### Computed maximum atomic spin moments for crystals of four elements

For 10 crystals of four elements, the table gives the maximum atomic spin moments as calculated with PBEsol in GPAW 26.7.0. Before the calculations, each structure was relaxed with PBE. The mean atomic mass is not computed but derived from the chemical formula.

```json
[
  {"crystal": "SrCu2B2O6", "structure": "I4/mcm", "mean atomic mass (u)": 30.21, "max. spin moment of an atom (μB)": 0.0},
  {"crystal": "Ti2AlRuO6", "structure": "R3", "mean atomic mass (u)": 31.98, "max. spin moment of an atom (μB)": 0.3},
  {"crystal": "HfV2MoS8", "structure": "Cmmm", "mean atomic mass (u)": 52.73, "max. spin moment of an atom (μB)": 0.5},
  {"crystal": "Sc2AlRuO6", "structure": "R3", "mean atomic mass (u)": 31.40, "max. spin moment of an atom (μB)": 0.7},
  {"crystal": "HfTi2MoO8", "structure": "P422", "mean atomic mass (u)": 41.51, "max. spin moment of an atom (μB)": 1.5},
  {"crystal": "Sr2NiTeO6", "structure": "I4/m", "mean atomic mass (u)": 45.75, "max. spin moment of an atom (μB)": 1.6},
  {"crystal": "MnFeNi2P2", "structure": "Pmn2_1", "mean atomic mass (u)": 48.35, "max. spin moment of an atom (μB)": 2.0},
  {"crystal": "AlFeNiAg", "structure": "F-43m", "mean atomic mass (u)": 62.35, "max. spin moment of an atom (μB)": 2.8},
  {"crystal": "Mn2CoCuSn2", "structure": "P-6m2", "mean atomic mass (u)": 78.30, "max. spin moment of an atom (μB)": 3.1},
  {"crystal": "NaMn2InTe4", "structure": "I-42m", "mean atomic mass (u)": 94.76, "max. spin moment of an atom (μB)": 4.0}
]
```

- In general, the mean atomic mass is higher for crystals whose maximum atomic spin moment is larger.
- Against this tendency, HfTi2MoO8 has a larger maximum atomic spin moment than HfV2MoS8 (1.5 μB and 0.5 μB) and still a lower mean atomic mass (41.51 u and 52.73 u).
- Averaged over the 3 crystals that contain manganese, the maximum atomic spin moment is 3.0 μB. The remaining crystals average 1.1 μB.